For 13 crystals that contain sulfur, the mean nearest-neighbour distance, density and band gap were calculated with PBEsol using GPAW 26.7.0, and the results are given below.

| crystal | structure | mean nearest-neighbour distance (Å) | density (g/cm³) | band gap (eV) |
|---|---|---|---|---|
| Ga4TeSe2S3 | P1 | 2.38 | 4.6 | 0.951 |
| PbSnS2 | R-3m | 2.89 | 6.6 | 0.000 |
| Mn2TeS | P3m1 | 2.45 | 4.5 | 0.000 |
| ZnCuTeS | R3m | 2.32 | 5.6 | 0.000 |
| Mg2Cd2SeS3 | P3m1 | 2.49 | 3.8 | 1.734 |
| CuS2 | Pa-3 | 2.16 | 4.5 | 0.000 |
| Co2CuS4 | spinel | 2.23 | 5.0 | 0.000 |
| Zn2Cd2Te2SeS | P3m1 | 2.49 | 5.5 | 0.623 |
| MgZnSeS | P4/mmm | 2.60 | 4.6 | 0.000 |
| NaY2CuS4 | Cmcm | 2.53 | 3.9 | 0.852 |
| MnAu2SnS4 | I-42m | 2.39 | 6.5 | 0.000 |
| Ba2VGeS6 | P-3m1 | 2.57 | 4.5 | 0.000 |
| Al2Cu2SeS3 | C2 | 2.29 | 3.9 | 1.472 |

Sorting the crystals by mean nearest-neighbour distance reveals no clear pattern in the density. The mean nearest-neighbour distance hardly differs between Ga4TeSe2S3 (2.38 Å) and MnAu2SnS4 (2.39 Å), while the density does: 4.6 g/cm³ against 6.5 g/cm³. Of all entries, PbSnS2 has the largest mean nearest-neighbour distance (2.89 Å) and CuS2 the smallest (2.16 Å).